### Maximum zone-centre phonon frequency without LO shift and Young's modulus of crystals that contain copper

The table lists the maximum zone-centre phonon frequency without LO shift and Young's modulus of 8 crystals that contain copper, calculated with PBE in VASP.

```
crystal                max. phonon at Γ, no LO shift (cm⁻¹)  Young's modulus (GPa)
TaCuO3 (Cmcm)                                        810.80                     46
MgTiCu2O4 (C2/m)                                     684.94                    134
Cu2O (Pn-3m)                                         609.22                     24
Cu3AuSO (R3m)                                        571.93                     13
Rb3K3Cu2O2 (P-4m2)                                   267.11                     24
AlCuPt (half-Heusler)                                257.41                     20
TiGaCu6 (P4/mmm)                                     247.83                     99
SrCuSb (half-Heusler)                                148.55                     32
```

Across this table, Young's modulus and maximum zone-centre phonon frequency without LO shift are not clearly related. The Young's modulus is highest for MgTiCu2O4 and lowest for Cu3AuSO, at 134 GPa and 13 GPa.